### Density of states near the Fermi level and surface energy of films with (110) faces that contain carbon

Below are the density of states near the Fermi level and surface energy of 6 films with (110) faces that contain carbon, all calculated in VASP at the PBEsol level.

| crystal | crystal structure | film | DOS within 0.2 eV of the Fermi level (states/eV per atom) | surface energy (J/m²) |
|---|---|---|---|---|
| TiVCN(110) | P4/mmm | 10.4 Å | 0.57 | 1.5 |
| TiVC2(110) | P4/mmm | 10.5 Å | 0.44 | 1.6 |
| Ti4CN3(110) | P4/mmm | 4.2 Å | 0.48 | 1.7 |
| Ti2VC2N(110) | I4mm | 4.2 Å | 0.48 | 1.8 |
| HfTiC2(110) | P4/mmm | 4.5 Å | 0.13 | 2.0 |
| NbC(110) | rock salt | 7.9 Å | 0.53 | 3.4 |

Of all entries, NbC(110) has the highest surface energy, at 3.4 J/m², while TiVCN(110) has the lowest, at 1.5 J/m². The surface energy does not follow the density of states near the Fermi level in any clear way here. For the 3 crystals that contain vanadium, the surface energy averages 1.6 J/m². For the others it averages 2.4 J/m².